### Lattice parameter a, Debye temperature and effective hole mass of crystals of space group P-42m

The lattice parameter a, Debye temperature and effective hole mass of 7 crystals of space group P-42m are listed in the table below. All values were calculated at the PBE level with VASP.

```json
[
  {"crystal": "ScAlGa2N4", "a (Å)": 4.625, "elastic Debye temperature (K)": 584.95, "hole mass (mₑ)": 1.7},
  {"crystal": "Al4SbAs2P", "a (Å)": 5.801, "elastic Debye temperature (K)": 375.45, "hole mass (mₑ)": 0.2},
  {"crystal": "ZnCdHg2S4", "a (Å)": 5.840, "elastic Debye temperature (K)": 207.03, "hole mass (mₑ)": 0.1},
  {"crystal": "MgZn2CdSe4", "a (Å)": 5.891, "elastic Debye temperature (K)": 233.74, "hole mass (mₑ)": 0.3},
  {"crystal": "Al4Sb2AsP", "a (Å)": 5.917, "elastic Debye temperature (K)": 344.58, "hole mass (mₑ)": 0.2},
  {"crystal": "Mg2ZnCdSe4", "a (Å)": 5.994, "elastic Debye temperature (K)": 230.62, "hole mass (mₑ)": 0.4},
  {"crystal": "Li2HgI4", "a (Å)": 6.535, "elastic Debye temperature (K)": 101.72, "hole mass (mₑ)": 0.7}
]
```

- The lowest Debye temperature is obtained for Li2HgI4, with 101.72 K, and the highest for ScAlGa2N4, with 584.95 K.
- Crystals with a higher Debye temperature tend to have a smaller lattice parameter a.
- An exception is found for Al4Sb2AsP and ZnCdHg2S4. The Debye temperature of Al4Sb2AsP is higher (344.58 K against 207.03 K), yet its lattice parameter a is larger (5.917 Å against 5.840 Å).
- When the crystals are grouped, the 3 that contain aluminium show a mean Debye temperature of 434.99 K, while the remainder show 193.28 K.